We calculated the minimum direct gap and mean nearest-neighbour distance of 10 crystals of space group C2/m using r2SCAN as implemented in VASP 6.6.1, and the results are collected in the following table. The present calculations say nothing about whether all of these crystals can be made, and some have so far been described only on paper.

| crystal | minimum direct gap (eV) | mean nearest-neighbour distance (Å) |
|---|---|---|
| LiAsSe2 | 0.491 | 2.483 |
| ZnCd5Se6 | 0.532 | 2.683 |
| ZrRuN2 | 0.756 | 2.159 |
| YAl2InN4 | 2.443 | 2.122 |
| Sr2PtTeO6 | 2.566 | 2.055 |
| Hf2Zn2GeO8 | 3.341 | 1.956 |
| LiO | 3.447 | 1.732 |
| Li2LaAlO4 | 3.671 | 1.900 |
| Zn2P2O7 | 5.141 | 1.616 |
| Mg2P2O7 | 6.633 | 1.619 |

A smaller mean nearest-neighbour distance is mostly found in crystals whose minimum direct gap is larger. This trend does not hold for every pair, however. Of ZnCd5Se6 and LiAsSe2, ZnCd5Se6 has the larger minimum direct gap (0.532 eV against 0.491 eV), yet its mean nearest-neighbour distance (2.683 Å) is larger than that of LiAsSe2 (2.483 Å). The largest mean nearest-neighbour distance in the table is found for ZnCd5Se6, at 2.683 Å, and the smallest for Zn2P2O7, at 1.616 Å.